Calculations with PBE in GPAW gave the substitution energy, change in volume per atom and distance to the site's neighbours listed here. The table holds 9 boron-doped crystals.

```
crystal	crystal structure	defect	substitution energy (eV)	change in volume (%)	mean distance to neighbours (Å)
SiGe	R3m	B-doped, cell of 32 atoms	1.0	-2.8	2.13
Si11Ge	C2	B-doped, cell of 36 atoms	0.8	-2.6	2.08
Si4Ge3C	P-43m	B-doped, cell of 32 atoms	0.8	-2.6	1.74
Hf3TaC4	R-3m	B-doped, cell of 32 atoms	1.2	0.6	2.34
Si5Ge3C2	R3m	B-doped, cell of 30 atoms	1.2	0.0	2.06
Al	P6_3/mmc	B-doped, cell of 36 atoms	2.0	-0.3	2.89
SiC	P3m1	B-doped, cell of 40 atoms	2.0	1.1	1.96
Ge	Ia-3	B-doped, cell of 32 atoms	1.0	-3.5	2.15
TaSiC2	P6_3mc	B-doped, cell of 32 atoms	1.7	-2.0	1.79
```

There is a tendency here. A larger change in volume per atom mostly means a higher substitution energy. B-doped Si11Ge and B-doped Ge are one exception. The change in volume per atom of B-doped Si11Ge is larger (-2.6 % against -3.5 %). But its substitution energy is lower (0.8 eV against 1.0 eV). A further exception is B-doped Hf3TaC4 compared with B-doped Al. B-doped Hf3TaC4 has a larger change in volume per atom (0.6 % vs. -0.3 %), but its substitution energy is lower (1.2 eV vs. 2.0 eV). Split the table in two. The 5 crystals that contain germanium have a mean change in volume per atom of -2.3 %. The rest have a mean of -0.1 %. B-doped SiC has the largest change in volume per atom, at 1.1 %. B-doped Ge has the smallest, at -3.5 %.

Defect energies are given for neutral defects, with atoms taken from or added to the pure elements.